# Transverse speed of sound, Young's modulus and elastic constant C12: crystals that contain antimony

Below are 9 crystals that contain antimony, each with its transverse speed of sound, Young's modulus and elastic constant C12 as calculated with MACE-MPA-0+D3(BJ) in MACE 0.3.16.

```json
[
  {"crystal": "Na3SbS4 (I-43m)", "transverse speed of sound (km/s)": 1.73, "Young's modulus (GPa)": 24.31, "C12 (GPa)": 18.49},
  {"crystal": "Ba2GdSbO6 (Fm-3m)", "transverse speed of sound (km/s)": 3.26, "Young's modulus (GPa)": 186.71, "C12 (GPa)": 61.83},
  {"crystal": "Al2GaInSb4 (P-4m2)", "transverse speed of sound (km/s)": 2.15, "Young's modulus (GPa)": 60.83, "C12 (GPa)": 25.67},
  {"crystal": "AlSb (wurtzite)", "transverse speed of sound (km/s)": 2.39, "Young's modulus (GPa)": 64.47, "C12 (GPa)": 47.43},
  {"crystal": "Pb4BiSb3O14 (R-3m)", "transverse speed of sound (km/s)": 2.60, "Young's modulus (GPa)": 149.81, "C12 (GPa)": 90.77},
  {"crystal": "CuSiSbS (R3m)", "transverse speed of sound (km/s)": 2.29, "Young's modulus (GPa)": 66.32, "C12 (GPa)": 49.05},
  {"crystal": "AlGaInSb3 (P3m1)", "transverse speed of sound (km/s)": 2.05, "Young's modulus (GPa)": 57.77, "C12 (GPa)": 35.86},
  {"crystal": "Ba2LaSbO6 (Fm-3m)", "transverse speed of sound (km/s)": 2.93, "Young's modulus (GPa)": 143.47, "C12 (GPa)": 63.06},
  {"crystal": "BSb (zinc blende)", "transverse speed of sound (km/s)": 3.07, "Young's modulus (GPa)": 149.77, "C12 (GPa)": 113.03}
]
```

The elastic constant C12 ranges from 18.49 GPa for Na3SbS4 up to 113.03 GPa for BSb. Crystals with a higher elastic constant C12 mostly have a higher Young's modulus too. BSb and Ba2GdSbO6 go against this. BSb has the higher elastic constant C12, 113.03 GPa to 61.83 GPa, while its Young's modulus of 149.77 GPa is lower than the 186.71 GPa of Ba2GdSbO6. Calculations of this kind do not show whether all of these crystals can be made, and some of them exist only on paper.